**A table of minimum direct gap, electron affinity and ionisation energy for films that contain aluminium**

Here we have 12 films that contain aluminium. For each one the table gives the minimum direct gap, electron affinity and ionisation energy. These are calculated values, from HSE06@PBE runs in GPAW. All structures had already been relaxed with PBE. The calculations here used those structures.

```
crystal         crystal structure                    film  minimum direct gap (eV)  electron affinity (eV)  ionisation energy (eV)
Al2AsP(11-20)                P3m1                  11.9 Å                      2.4                   3.592                     5.9
AlBN2(010)                     Cm                   5.4 Å                      3.4                   2.611                     5.9
InAlN2(11-20)                P3m1                   6.7 Å                      2.1                   4.097                     6.2
GaAlN2(100)                Pmn2_1                   9.5 Å                      3.6                   3.175                     6.8
GaAlSb2(11-20)                R3m                   8.8 Å                      1.5                   3.726                     5.0
Al2Ga2PN3(110)               Fmm2                  11.9 Å                      1.8                   3.376                     5.1
AlN(10-10)               wurtzite                   8.1 Å                      3.8                   2.777                     6.5
AlGaO3(100)                  C2/m                  17.7 Å                      4.8                   3.434                     8.2
AlAs(10-10)              wurtzite                  14.0 Å                      2.3                   3.558                     5.7
Al4GeO8(001)                 C2/m                  15.2 Å                      3.6                   4.296                     7.9
Al2Ga3N5(110)                   –  8 Å, Al at the surface                      3.0                   3.586                     6.3
AlGa2As3(010)                Imm2                   6.1 Å                      1.5                   4.655                     5.6
```

- There is a trend here. As the minimum direct gap goes up, the ionisation energy tends to go up too. Expect some exceptions.
- Here is a case that breaks the rule. Al2AsP(11-20) has a minimum direct gap of 2.4 eV, InAlN2(11-20) one of 2.1 eV. So the minimum direct gap is larger for Al2AsP(11-20). Its ionisation energy is 5.9 eV, though, and that is lower than 6.2 eV for InAlN2(11-20).
- The mean minimum direct gap is 2.1 eV for the 3 crystals that contain arsenic. It is 3.1 eV for the others in the table.